This table gives work function and density of states near the Fermi level for 7 films with (10-10) faces, all values calculated with r2SCAN+rVV10 in VASP. Before these calculations, the structures were relaxed with PBEsol.

| crystal | crystal structure | film | work function (eV) | DOS within 0.2 eV of the Fermi level (states/eV per atom) |
|---|---|---|---|---|
| LiLa2(10-10) | – | 10 Å, Li at the surface | 3.29 | 1.16 |
| ScAgGe(10-10) | – | 8 Å, Ag at the surface | 3.85 | 0.50 |
| ZrHf2C3(10-10) | P-3m1 | 8.5 Å | 3.99 | 0.63 |
| FePd(10-10) | NiAs type | 4.6 Å | 4.73 | 0.81 |
| CrSb(10-10) | NiAs type | 6.8 Å | 5.07 | 0.37 |
| Pt2Si(10-10) | P-62m | 5.6 Å | 5.26 | 0.36 |
| SiC(10-10) | NiAs type | 9.9 Å | 6.26 | 0.36 |

SiC(10-10) has the largest work function in the table, at 6.26 eV, and LiLa2(10-10) the smallest, at 3.29 eV. The work function broadly runs against the density of states near the Fermi level: crystals whose density of states near the Fermi level is higher mostly have a smaller work function. Although the density of states near the Fermi level of FePd(10-10) is higher than that of ScAgGe(10-10) (0.81 states/eV per atom against 0.50 states/eV per atom), its work function is larger (4.73 eV against 3.85 eV).